For 14 crystals of two elements, the table gives the minimum direct gaps as calculated with LDA. The calculations were run in GPAW 26.7.0. The crystal structures used here were relaxed beforehand with HSE06+D3. The mean atomic mass follows from the formula of each crystal, so it is known before any calculation is run.

```
crystal,mean atomic mass (u),minimum direct gap (eV)
InSe (P6_3/mmc),97,0.27
GaTe (R-3m),99,0.34
InS (R-3m),73,0.63
AsCl5 (C2/m),42,0.72
SbSe2 (C2/m),93,0.73
GaSe (P-6m2),74,0.79
Te2C (Pbcn),89,1.01
ZrS2 (CdI2 type),52,1.44
SnS2 (P6_3mc),61,1.47
SnI3 (R-3),125,1.73
H3C5 (P2_1/c),8,2.52
HgCl2 (Pnma),90,2.72
SiI3 (R-3),102,2.84
GeCl3 (R-3),45,3.38
```

In this table, the mean atomic mass and the minimum direct gap show no clear relation to each other. Among the crystals, 3 contain selenium. Their mean minimum direct gap is 0.60 eV, compared with 1.71 eV for the remaining ones.